Calculated maximum gap near the Fermi level and substitution energy for point defects in crystals that contain potassium

This table records the calculated maximum gap near the Fermi level and substitution energy for 8 point defects in crystals that contain potassium. All calculations were done with PBE in the unnamed code.

| crystal | crystal structure | defect | max. gap near the Fermi level (eV) | substitution energy (eV) |
|---|---|---|---|---|
| KBa2AsBr2 | P-6m2 | Ca-doped, cell of 24 atoms | 1.1 | 0.4 |
| KBiTe2 | R-3m | As-doped, −0.8% biaxial strain in the (0001) plane, cell of 28 atoms | 1.0 | 1.6 |
| KBa4Sb3O | Fmmm | Sr-doped, cell of 36 atoms | 1.0 | 0.1 |
| KCaCO3F | P-6m2 | Na-doped, cell of 28 atoms | 4.3 | 0.4 |
| KAlF4 | I-4m2 | Cs-doped, cell of 48 atoms | 6.4 | 0.0 |
| KZnF3 | cubic perovskite | Ag-doped, cell of 40 atoms | 2.8 | 4.0 |
| KSbSe2 | P2/c | Te-doped, cell of 32 atoms | 1.1 | 0.5 |
| KNbO3 | P4mm | Cl-doped, cell of 40 atoms | 1.7 | 2.4 |

Within this set, knowing the maximum gap near the Fermi level of a crystal said little about its substitution energy.